## Calculated volume per atom and band gap for crystals of space group P6_3/mmc

Calculations with LDA in ABINIT 10.8.3 gave the volume per atom and band gap of 14 crystals of space group P6_3/mmc, which are collected in the table. Mean atomic masses follow from the formulas alone and are not part of the computed results.

```
crystal  mean atomic mass (u)  volume per atom (Å³)  band gap (eV)
VC                         31                10.071          0.000
CoAgO2                     50                10.327          0.156
AlAgO2                     42                10.543          1.710
GaAgO2                     52                11.466          0.880
InAgO2                     64                14.100          0.420
Ti3Al                      43                15.585          0.000
WS2                        83                17.136          0.839
Si                         28                19.602          0.276
BaO                        77                23.644          2.036
KZnAs                      60                24.415          0.461
BaAgAs                    107                25.928          0.000
K2Se                       52                28.531          1.738
BaAgSb                    122                29.399          0.000
BaAgBi                    151                30.883          0.000
```

No clear connection between the band gap and the mean atomic mass is apparent in these data. Along AlAgO2 1.710 eV, GaAgO2 0.880 eV, InAgO2 0.420 eV, where a single element moves down its group, the band gap decreases from each member to the next. The 5 crystals that contain oxygen have a mean band gap of 1.040 eV. The others have a mean of 0.368 eV.